We calculated the Young's modulus, Debye temperature and elastic constant C12 of 10 crystals of space group P-4m2 with MACE-MPA-0. The runs were done in MACE. The table below collects the results.

```
crystal,Young's modulus (GPa),elastic Debye temperature (K),C12 (GPa)
AlIn2TlSb4,44.0,175,20
AlGaIn2Sb4,53.7,208,19
In4SbAsP2,56.8,222,31
VWC2,79.6,260,164
Ga3CuAs2Se2,73.9,273,26
Mn2NCl,56.7,295,37
GaInN2,150.8,418,40
Co3Ni3PtW,286.1,430,172
MgZnO2,117.0,472,60
TiAlN2,199.2,664,125
```

Crystals with a higher Debye temperature tend to have a higher Young's modulus. The trend is not strict. Mn2NCl and VWC2 form an exception. Mn2NCl leads in Debye temperature, with 295 K against 260 K. Its Young's modulus is lower nonetheless, with 56.7 GPa against 79.6 GPa. For the 3 crystals that contain antimony, the Young's modulus averages 51.5 GPa. For the others, it averages 137.6 GPa.